Comparing minimum direct gap and effective electron mass among crystals that contain sulfur

The table below lists the calculated minimum direct gap and effective electron mass of 16 crystals that contain sulfur, obtained with mBJ in VASP 6.6.1. Before these calculations, all structures were relaxed with r2SCAN. The mean atomic mass is included for reference. It follows from the formula and is not an outcome of the calculations.

| crystal | minimum direct gap (eV) | mean atomic mass (u) | electron mass (mₑ) |
|---|---|---|---|
| Cd3Hg3SeS5 (P3m1) | 1.147 | 98.2 | 0.17 |
| Cd2HgSeS2 (Imm2) | 1.513 | 94.8 | 0.18 |
| Cd2Pb2TeSeS2 (Amm2) | 1.675 | 113.7 | 0.54 |
| CdAgAuSiS4 (I-4) | 1.692 | 71.7 | 0.26 |
| AlGaIn2S5O (Cm) | 1.801 | 50.3 | 0.25 |
| AgHgAsS3 (Cc) | 1.853 | 79.9 | 0.63 |
| ZrHf2SnS8 (I-42m) | 1.887 | 68.6 | 0.66 |
| PbS (P6_3/mmc) | 2.145 | 119.6 | 0.35 |
| Mg2Cd2TeSeS2 (Amm2) | 2.370 | 68.0 | 0.27 |
| LaTlS2 (R-3m) | 2.524 | 101.9 | 4.84 |
| Al3GaS6 (Cm) | 2.709 | 34.3 | 0.56 |
| LiCdAgSiS4 (I-4) | 3.091 | 47.9 | 0.34 |
| InAsS4 (I-4) | 3.152 | 53.0 | 1.11 |
| SnS2O6 (Pa-3) | 3.917 | 31.0 | 0.44 |
| SrCa2S3 (P-3m1) | 4.085 | 44.0 | 0.50 |
| CaSO4 (Cmcm) | 8.350 | 22.7 | 2.60 |

The minimum direct gap and the mean atomic mass tend to run counter to each other, with a larger minimum direct gap generally accompanied by a lower mean atomic mass. Not every crystal follows this pattern. Compare LaTlS2 and AlGaIn2S5O, whose minimum direct gap values are 2.524 eV and 1.801 eV, respectively. Although the minimum direct gap of LaTlS2 is larger, its mean atomic mass (101.9 u) is higher than that of AlGaIn2S5O (50.3 u).

A similar case is PbS compared with Cd2HgSeS2. Although the minimum direct gap of PbS is larger (2.145 eV versus 1.513 eV), its mean atomic mass is higher, at 119.6 u compared with 94.8 u. Of all entries, CaSO4 shows the largest minimum direct gap, 8.350 eV, and Cd3Hg3SeS5 the smallest, 1.147 eV. These calculations cannot show whether all of the crystals here can be made, and a few of them exist only on paper so far.